### Table of volume per atom and band gap for crystals that contain oxygen

The following data cover 11 crystals that contain oxygen. For each, the table gives the volume per atom and band gap, calculated with PBE in VASP 6.6.1.

```
crystal             volume per atom (Å³)  band gap (eV)
TiVO4 (P2_1/c)                     10.34          0.000
HfTa3O8 (C2/m)                     12.22          0.000
Li6MgO4 (P6_3mc)                    9.31          4.341
NbGaPb2O6 (P4/mmm)                 13.00          1.286
RbO3 (I4/mcm)                      19.99          0.000
AlAgO2 (R3m)                       11.10          1.066
CsLiNb2O6 (R3m)                    14.27          2.974
BiAsO4 (Cmmm)                      13.29          0.000
Ca2TiRuO6 (P4/mmm)                 11.80          0.000
LuTaO4 (Pc)                        12.30          3.617
Sc3Zn2InO8 (Cm)                    12.87          2.228
```

Among these crystals the volume per atom is largest for RbO3 and smallest for Li6MgO4, with values of 19.99 Å³ and 9.31 Å³. The volume per atom does not follow the band gap in any clear way across the crystals listed.

Not all crystals in this list are known to be makeable, and calculations like these cannot settle that. Some exist only on paper.